**Net spin moment per atom and degree of spin polarisation near the Fermi level in crystals of two elements, calculated values**

The net spin moment per atom and degree of spin polarisation near the Fermi level shown for these 9 crystals of two elements come from r2SCAN calculations run in VASP. Structural relaxation preceded these calculations and used PBE. Unlike the other columns, the mean atomic mass follows directly from the formula.

| crystal | net moment per atom (μB) | mean atomic mass (u) | degree of spin polarisation (%) |
|---|---|---|---|
| CoAg (R-3m) | 0.9 | 83.40 | 49.6 |
| CoAg (CsCl type) | 1.0 | 83.40 | 71.7 |
| CoAg (Cmmm) | 1.0 | 83.40 | 60.2 |
| MnW (Cmmm) | 1.0 | 119.39 | 8.2 |
| RhRu (CsCl type) | 1.1 | 101.99 | 30.5 |
| MnW (R-3m) | 1.2 | 119.39 | 24.4 |
| Mn2Fe3 (C2/m) | 1.8 | 55.48 | 52.0 |
| Fe3Pt2 (Immm) | 2.0 | 111.54 | 60.9 |
| Fe4C (Pm-3m) | 2.1 | 47.08 | 61.9 |

The highest degree of spin polarisation near the Fermi level is found for CoAg (CsCl type) and the lowest for MnW (Cmmm), with 71.7 % and 8.2 %. As a rule, the mean atomic mass is lower where the degree of spin polarisation near the Fermi level is higher, with some exceptions. Compared with CoAg (R-3m), Fe3Pt2 has the higher degree of spin polarisation near the Fermi level (60.9 % against 49.6 %) and still the higher mean atomic mass (111.54 u against 83.40 u). A further exception: CoAg (CsCl type) has a higher degree of spin polarisation near the Fermi level than Mn2Fe3 (71.7 % against 52.0 %), while the mean atomic mass of CoAg (CsCl type) (83.40 u) is higher than that of Mn2Fe3 (55.48 u).